## Table of bulk modulus, volume per atom and shear modulus for crystals of space group Pmm2 that contain nickel

This table gives the bulk modulus, volume per atom and shear modulus of 13 crystals of space group Pmm2 that contain nickel as calculated with MACE-MPA-0 in MACE 0.3.16.

| crystal | bulk modulus (GPa) | volume per atom (Å³) | shear modulus (GPa) |
|---|---|---|---|
| Ni3Au3Sn2 | 106.43 | 16.4 | 15.4 |
| NiIrSiGe | 147.46 | 13.5 | 37.7 |
| Co2NiRuSi8 | 176.98 | 13.6 | 39.8 |
| Ni3Pd3Sn2 | 147.22 | 14.8 | 42.1 |
| HfFeCoNi | 149.92 | 13.8 | 44.6 |
| Ti3Co2Ni2Si5 | 147.85 | 14.1 | 49.6 |
| TaAl3Co6Ni2 | 179.42 | 12.0 | 65.4 |
| MnNi6Pt | 189.27 | 11.8 | 77.1 |
| Fe5Ni4AgPt2 | 182.40 | 12.9 | 77.7 |
| Al6Co2NiCuRh2 | 180.00 | 12.6 | 79.5 |
| MnFeCo2Ni4 | 181.89 | 11.3 | 93.6 |
| Fe3Co2Ni7 | 199.83 | 11.2 | 96.8 |
| FeNi2Ir | 231.90 | 12.2 | 113.2 |

In most pairs of crystals, the one with the higher bulk modulus has the smaller volume per atom. The tendency does not hold for Fe5Ni4AgPt2 compared with TaAl3Co6Ni2. With 182.40 GPa its bulk modulus is higher than the 179.42 GPa of TaAl3Co6Ni2, while its volume per atom of 12.9 Å³ is larger than 12.0 Å³.